Calculated values of mean nearest-neighbour distance and surface energy across films with (010) faces

The data set covers 15 films with (010) faces. For each of them the mean nearest-neighbour distance and surface energy were calculated in SevenNet 0.13.0 with SevenNet-0+D3(BJ), and the results are listed in the table.

| crystal | crystal structure | film | mean nearest-neighbour distance (Å) | surface energy (J/m²) |
|---|---|---|---|---|
| Sc2TiSiO7(010) | Cm | 4.4 Å | 1.79 | 1.60 |
| TaAlO4(010) | Pbcn | 16.9 Å | 1.86 | 1.54 |
| Nb2O5(010) | Pmmn | 12.9 Å | 1.88 | 0.83 |
| Ta2O5(010) | Cmmm | 13.0 Å | 1.94 | 0.85 |
| NbNO(010) | P2_1/c | 7.5 Å | 1.97 | 2.55 |
| ZrHfO4(010) | P2_1/c | 4.8 Å | 1.98 | 1.40 |
| Au2O3(010) | Fdd2 | 6.4 Å | 1.99 | 0.99 |
| HfSnO4(010) | P2_1/m | 5.2 Å | 2.04 | 1.80 |
| CaF2(010) | Pnma | 3.6 Å | 2.24 | 0.57 |
| Sr3Ca2O5(010) | C2/m | 7.0 Å | 2.31 | 1.35 |
| Al2InAs2P(010) | Cm | 8.1 Å | 2.40 | 0.82 |
| BaSeS(010) | Cc | 9.9 Å | 2.55 | 0.63 |
| AlIn2SbAs2(010) | Imm2 | 4.3 Å | 2.58 | 0.55 |
| Na2CeYSe4(010) | C2/m | 4.2 Å | 2.77 | 0.77 |
| CsPbBr3(010) | Pnma | 6.8 Å | 3.02 | 0.26 |

The surface energy ranges from 0.26 J/m² for CsPbBr3(010) up to 2.55 J/m² for NbNO(010). Looking at the mean nearest-neighbour distance and the surface energy side by side, one tends to fall as the other rises: a larger mean nearest-neighbour distance mostly comes with a lower surface energy.

An example that runs the other way is HfSnO4(010), whose mean nearest-neighbour distance of 2.04 Å is larger than the 1.88 Å of Nb2O5(010), while its surface energy, 1.80 J/m², is higher than the 0.83 J/m² found for Nb2O5(010). The crystals NbNO(010) and TaAlO4(010) likewise depart from the tendency. Although NbNO(010) has the larger mean nearest-neighbour distance of the two, 1.97 Å against 1.86 Å for TaAlO4(010), it shows the higher surface energy, 2.55 J/m² against 1.54 J/m². Averaged over the 9 crystals that contain oxygen, the surface energy is 1.43 J/m². For the remaining crystals the mean is 0.60 J/m². NbNO(010) and ZrHfO4(010) have nearly the same mean nearest-neighbour distance, 1.97 Å and 1.98 Å, but clearly different surface energies, 2.55 J/m² and 1.40 J/m².